The following table gathers calculated values of the band gap and ionisation energy for 9 films that contain oxygen. All of them come from LDA calculations carried out in VASP 6.6.1. The crystal structures had been relaxed beforehand with PBEsol.

```
crystal          crystal structure                     film  band gap (eV)  ionisation energy (eV)
SrO(110)                 rock salt                    5.4 Å            1.0                     3.2
Ti2N2O(010)                 Cmc2_1                   12.0 Å            1.9                     4.9
MgO(110)                 rock salt                    6.0 Å            2.0                     5.0
ScGaHgO4(11-20)                R3m                    8.3 Å            1.5                     6.5
Si3SeO5(110)                     –  11 Å, Se at the surface            2.4                     6.6
TaAlO4(001)                      –   10 Å, O at the surface            2.9                     7.1
ZrSiO4(001)                 I4_1/a                    7.8 Å            4.1                     7.7
SnSiO4(010)                   Cmmm                    6.4 Å            1.6                     7.9
AlPO4(001)                    P2_1                    4.5 Å            5.5                     8.6
```

On the whole, the ionisation energy is higher in crystals whose band gap is larger, although not in every case. A counterexample is provided by Si3SeO5(110) and SnSiO4(010). With a band gap of 2.4 eV, Si3SeO5(110) lies above SnSiO4(010) at 1.6 eV, but its ionisation energy, at 6.6 eV, is lower than the 7.9 eV found for SnSiO4(010). Likewise, Ti2N2O(010) and ScGaHgO4(11-20) do not follow the general pattern: the band gap is larger for Ti2N2O(010) (1.9 eV) than for ScGaHgO4(11-20) (1.5 eV), while the ionisation energy is lower for Ti2N2O(010) (4.9 eV) than for ScGaHgO4(11-20) (6.5 eV). Of the crystals in the table, AlPO4(001) has the largest band gap, at 5.5 eV, and SrO(110) the smallest, at 1.0 eV.